Calculations with PBE in CP2K 2026.2 give the Young's modulus, elastic constant C44, elastic constant C11 and effective hole mass listed below for 16 crystals with the zinc-blende structure.

| crystal | Young's modulus (GPa) | C44 (GPa) | C11 (GPa) | hole mass (mₑ) |
|---|---|---|---|---|
| CuCl | 29.33 | 15 | 57.28 | 0.759 |
| CuBr | 32.63 | 18 | 52.12 | 0.421 |
| MgTe | 41.52 | 25 | 43.44 | 0.380 |
| CdS | 46.86 | 25 | 66.86 | 0.284 |
| ZnTe | 57.72 | 30 | 64.08 | 0.171 |
| ZnSe | 69.90 | 36 | 79.83 | 0.214 |
| AlAs | 101.24 | 52 | 104.31 | 0.227 |
| ZnO | 107.27 | 62 | 153.82 | 0.338 |
| SiGe | 134.40 | 68 | 130.34 | 0.138 |
| SnC | 208.87 | 115 | 192.30 | 0.231 |
| GaN | 252.17 | 142 | 249.81 | 0.315 |
| BAs | 283.03 | 143 | 263.91 | 0.234 |
| AlN | 299.86 | 180 | 278.98 | 0.656 |
| BP | 367.60 | 187 | 341.55 | 0.284 |
| SiC | 443.82 | 246 | 390.56 | 0.501 |
| BN | 848.92 | 441 | 775.25 | 0.521 |

- The effective hole mass ranges from 0.138 mₑ for SiGe to 0.759 mₑ for CuCl.
- In this set of crystals, the effective hole mass does not follow the elastic constant C11 in any recognizable way.
- For BN 0.521 mₑ, AlN 0.656 mₑ, GaN 0.315 mₑ, where one element is replaced by the next one down its group, the effective hole mass does not follow a single direction.